### Table of density, formation energy and mean nearest-neighbour distance for crystals of space group Cm that contain phosphorus

The density, formation energy and mean nearest-neighbour distance of 6 crystals of space group Cm that contain phosphorus are given below. These values come from calculations with PET-OMat-S in UPET.

| crystal | density (g/cm³) | formation energy (eV/atom) | mean nearest-neighbour distance (Å) |
|---|---|---|---|
| AlGa2P3 | 3.439 | −0.490 | 2.38 |
| AlGa5P6 | 3.717 | −0.449 | 2.38 |
| Al6Sb3As2P | 3.728 | −0.287 | 2.50 |
| In5Sb2AsP2 | 5.136 | −0.158 | 2.66 |
| GaIn7Sb7P | 5.325 | −0.113 | 2.76 |
| Bi3P | 8.517 | 0.119 | 2.82 |

Of all the crystals, Bi3P has the highest formation energy, with 0.119 eV/atom. At the other end stands AlGa2P3, with −0.490 eV/atom. Here the relation is strict. Ranking by the density gives precisely the ranking by the formation energy. We now average the formation energy over two groups. For the 3 crystals that contain aluminium, the mean is −0.409 eV/atom. For all others it is −0.051 eV/atom.